**Calculated density, Poisson's ratio, transverse speed of sound and shear modulus for crystals of space group Pm**

The following table gathers the density, Poisson's ratio, transverse speed of sound and shear modulus of 6 crystals of space group Pm. All values come from calculations with MACE-MPA-0, carried out in MACE.

| crystal | density (g/cm³) | Poisson's ratio | transverse speed of sound (km/s) | shear modulus (GPa) |
|---|---|---|---|---|
| TiTaTe2Se2 | 6.4 | 0.21 | 1.5 | 14.05 |
| TiNbTe2Se2 | 5.6 | 0.19 | 1.6 | 14.90 |
| Fe3Pt5 | 16.3 | 0.35 | 2.1 | 71.28 |
| MgCd5Se3S3 | 4.6 | 0.36 | 1.8 | 14.30 |
| FeCoNi2B4 | 7.3 | 0.31 | 3.9 | 111.91 |
| HfNb2NiSi4 | 7.4 | 0.33 | 3.1 | 72.53 |

On the whole, crystals with a higher transverse speed of sound also tend to have a higher shear modulus, although the trend is not without exceptions. MgCd5Se3S3 is one case that doesn't fit. Its transverse speed of sound of 1.8 km/s is higher than the 1.6 km/s of TiNbTe2Se2. Its shear modulus of 14.30 GPa is lower than the 14.90 GPa of TiNbTe2Se2. Splitting the table into the 3 crystals that contain selenium and those that do not, we find mean values of the transverse speed of sound of 1.6 km/s and 3.0 km/s respectively.

Whether all of these crystals can be made is not something calculations of this kind reveal, and some exist only on paper.